### Mean nearest-neighbour distance, density of states near the Fermi level and density of crystals that contain silver: calculated values

The table below gives the mean nearest-neighbour distance, density of states near the Fermi level and density of 7 crystals that contain silver, calculated with revPBE+D3(BJ) in CP2K 2026.2.

```
crystal    structure  mean nearest-neighbour distance (Å)  DOS within 0.2 eV of the Fermi level (states/eV per atom)  density (g/cm³)
InAg3     Cu3Au type                                 2.92                                                        0.3            10.39
Ag3Au     Cu3Au type                                 2.85                                                        0.3            13.14
AgBiSe2       P4/mmm                                 2.84                                                        0.3             8.21
SrAg2As2      P4/nmm                                 2.73                                                        0.3             7.08
ZnAg          P4/mmm                                 2.69                                                        0.2             9.66
ZnAg       CsCl type                                 2.68                                                        0.2             9.66
AlAgSeO         Pmm2                                 2.16                                                        0.1             4.10
```

The density ranges from 4.10 g/cm³ for AlAgSeO to 13.14 g/cm³ for Ag3Au. There is a general tendency for the mean nearest-neighbour distance to be larger where the density is higher. This does not hold for ZnAg (CsCl type) and SrAg2As2. The density of ZnAg (CsCl type) is higher, at 9.66 g/cm³ against 7.08 g/cm³, but its mean nearest-neighbour distance is smaller, at 2.68 Å against 2.73 Å.